Density, elastic constant C12 and elastic constant C11 of crystals that contain tin

Listed here are 8 crystals that contain tin together with their density, elastic constant C12 and elastic constant C11, which were obtained from PBEsol calculations in VASP.

```
crystal       structure  density (g/cm³)  C12 (GPa)  C11 (GPa)
K2SnBr6           Fm-3m            3.851       11.0         20
SnPb4Se5         I4/mmm            7.968       57.2         92
Sn4PbSe5         I4/mmm            6.686       60.2         96
Sn3N4             I-43d            6.687       65.5         97
AgSn           I4_1/amd            8.992       74.7         98
ZnSnP2            I-42d            4.581       55.0        108
ZrSnPb2O6        P4/mmm            8.614      134.2        278
TaIrSn     half-Heusler           13.935      151.6        296
```

There is a general tendency for the density to be higher where the elastic constant C12 is higher. Compared with SnPb4Se5, Sn4PbSe5 has a higher elastic constant C12 (60.2 GPa vs. 57.2 GPa) and still a lower density (6.686 g/cm³ vs. 7.968 g/cm³), contrary to the trend. At the upper end of the range of density lies TaIrSn with 13.935 g/cm³, and at the lower end K2SnBr6 with 3.851 g/cm³.